This table gives the density and elastic constant C11 of 18 crystals that contain barium. The values are results of calculations with MACE-MPA-0 in MACE 0.3.16.

```
crystal     structure  density (g/cm³)  C11 (GPa)
Ba2RuSnO6      P4/mmm              6.9        230
Ba2ZrSnS6      P4/mmm              4.3        111
BaEu3O4         Pm-3m              7.5        148
Ba4Sb3          I-43d              5.0         11
Ba2NaBrO6       Fm-3m              5.5        119
Ba2TaAlO6       Fm-3m              7.4        241
BaMgAsCl       P4/nmm              3.9         40
Ba3ZrHfO7        I4mm              6.7        232
Ba2TiSiO6       Fm-3m              6.1        281
BaZrPI            R3m              5.4         56
BaSr2Ta3O9     P4/mmm              8.1        331
Ba3Ta2SnO9      P-3m1              7.1        183
Ba2NbBiO6       Fm-3m              6.7        236
Ba6GaN5      P6_3/mcm              5.2         81
Ba2VSbO6       P4/mmm              6.4        226
BaEuTi2O6      P4/mmm              6.3        296
Ba3TaSn2O9     P4/mmm              7.3        228
Ba2TaGaO6      P4/mmm              7.5        275
```

The elastic constant C11 and the density tend to rise together. Where the elastic constant C11 is higher, the density is mostly higher too. Ba2TiSiO6 is an exception. Its elastic constant C11 is higher than that of BaEu3O4 (281 GPa against 148 GPa). Yet its density, 6.1 g/cm³, is lower than that of BaEu3O4, 7.5 g/cm³. Among these crystals, the elastic constant C11 of BaSr2Ta3O9 is highest, namely 331 GPa. That of Ba4Sb3 is lowest, namely 11 GPa.